# Refractive index at 193 nm and formation energy of crystals that contain molybdenum

The table below lists the refractive index at 193 nm and formation energy of 7 crystals that contain molybdenum, calculated with PBEsol in VASP.

| crystal | structure | refractive index at 193 nm | formation energy (eV/atom) |
|---|---|---|---|
| BaMoO3 | cubic perovskite | 2.272 | −2.559 |
| CaMoO3 | I4/mcm | 2.144 | −2.474 |
| W3MoO12 | I4mm | 1.511 | −2.155 |
| MoSiGe | P3_212 | 2.142 | −0.356 |
| MoGe2 | P6_222 | 1.789 | −0.194 |
| Ga2Mo3 | P4/mbm | 1.504 | 0.035 |
| Cu3Mo2 | P4/nmm | 1.000 | 0.177 |

Among the entries, BaMoO3 has the highest refractive index at 193 nm, at 2.272, and Cu3Mo2 has the lowest refractive index at 193 nm, at 1.000. Crystals with a higher formation energy tend to have a lower refractive index at 193 nm, although the relation is not strict. A counterexample is provided by MoSiGe and W3MoO12. The former has the higher formation energy, −0.356 eV/atom as opposed to −2.155 eV/atom, but the higher refractive index at 193 nm, 2.142 as opposed to 1.511.